## Calculated densities of states near the Fermi level for crystals that contain copper

The table lists densities of states near the Fermi level for 8 crystals that contain copper, calculated with LAK in VASP. All calculations used structures relaxed earlier with PBEsol. Mean atomic masses follow from the formulas, not from the calculations.

```
crystal    structure  DOS within 0.2 eV of the Fermi level (states/eV per atom)  mean atomic mass (u)
YNbCu2Si4       P4mm                                                       0.29                 52.66
ZrCuPb2       P4/nmm                                                       0.49                142.29
Al4CuAg       P4/mmm                                                       0.27                 46.56
Al3Cu2          R-3m                                                       0.28                 41.61
Zr2Cu         I4/mcm                                                       1.14                 82.00
Ni2CuSn         Ama2                                                       0.55                 74.91
CuAuSn2        P-3m1                                                       0.29                124.48
AlNiCuAg        P4mm                                                       0.37                 64.27
```

In most cases a crystal with a higher density of states near the Fermi level also has a higher mean atomic mass. Zr2Cu is an exception: its density of states near the Fermi level is higher than that of ZrCuPb2 (1.14 states/eV per atom against 0.49 states/eV per atom), yet its mean atomic mass is lower (82.00 u against 142.29 u).

Ni2CuSn and CuAuSn2 also depart from the tendency: the density of states near the Fermi level of Ni2CuSn is higher (0.55 states/eV per atom against 0.29 states/eV per atom), but its mean atomic mass is lower (74.91 u against 124.48 u). Of all entries, Zr2Cu has the highest density of states near the Fermi level and Al4CuAg the lowest density of states near the Fermi level, at 1.14 states/eV per atom and 0.27 states/eV per atom.